For each of 8 point defects in crystals that contain carbon, the table gives the outward shift of the neighbours and maximum shift of a host atom as calculated with PBEsol in the unnamed code.

| crystal | crystal structure | defect | mean outward shift of neighbours (Å) | max. shift of a host atom (Å) |
|---|---|---|---|---|
| Ti3MoSi2C6 | C2 | Si vacancy, cell of 35 atoms | 0.31 | 0.354 |
| C | P6_3/mmc | C vacancy, cell of 71 atoms | 0.12 | 0.121 |
| Hf4WC5 | R-3m | Hf vacancy (site 2 of 2), cell of 29 atoms | 0.10 | 0.105 |
| SiGe2C | P3m1 | Ge-on-Si antisite (next to 4 C), cell of 32 atoms | 0.09 | 0.103 |
| TiTaNb2C4 | P2/m | Nb-on-Ti antisite, cell of 32 atoms | 0.03 | 0.028 |
| TiNbC2 | P4/mmm | Ti-on-Nb antisite, cell of 32 atoms | −0.02 | 0.024 |
| Si4GeC | P3m1 | Si-on-Ge antisite, cell of 24 atoms | −0.03 | 0.043 |
| Cr2GaC | P6_3/mmc | Cr vacancy, cell of 31 atoms | −0.08 | 0.079 |

Where the outward shift of the neighbours is larger, the maximum shift of a host atom is mostly larger too. An exception to this is the Nb-on-Ti antisite in TiTaNb2C4. Its outward shift of the neighbours (0.03 Å) is larger than that of the Cr vacancy in Cr2GaC (−0.08 Å), yet its maximum shift of a host atom (0.028 Å) is smaller than the 0.079 Å of the Cr vacancy in Cr2GaC. The outward shift of the neighbours is largest for the Si vacancy in Ti3MoSi2C6 (0.31 Å) and smallest for the Cr vacancy in Cr2GaC (−0.08 Å).